# Table of density, minimum optical phonon frequency and maximum zone-centre phonon frequency without LO shift for crystals that contain niobium

The table below lists 8 crystals that contain niobium with their density, minimum optical phonon frequency and maximum zone-centre phonon frequency without LO shift, all calculated with PET-OMAD-S in UPET.

```
crystal,structure,density (g/cm³),min. optical phonon at Γ (cm⁻¹),"max. phonon at Γ, no LO shift (cm⁻¹)"
Nb3B3N8,P-6,4.58,-301.60,1056.24
NbSi2,P6_222,5.73,149.10,376.48
SrNbO3,cubic perovskite,5.84,77.77,611.79
NbSi,Cmcm,6.63,154.81,426.14
Nb5C2N3,Immm,8.19,73.83,665.85
NbMo,R-3m,9.33,182.56,224.93
NbIrW2O8,Cmmm,9.69,-64.06,851.64
ZrHfNbN3,Imm2,9.97,119.00,555.88
```

Crystals with a higher maximum zone-centre phonon frequency without LO shift tend to have a lower minimum optical phonon frequency, though not in every case. One exception is NbSi compared with NbSi2: NbSi has the higher maximum zone-centre phonon frequency without LO shift of the two (426.14 cm⁻¹ against 376.48 cm⁻¹), yet its minimum optical phonon frequency is higher (154.81 cm⁻¹ against 149.10 cm⁻¹). For the minimum optical phonon frequency, the range runs from -301.60 cm⁻¹ for Nb3B3N8 up to 182.56 cm⁻¹ for NbMo.

The phonon frequencies are listed with imaginary values shown as negative numbers. Any such value tells us the structure isn't stable in this form.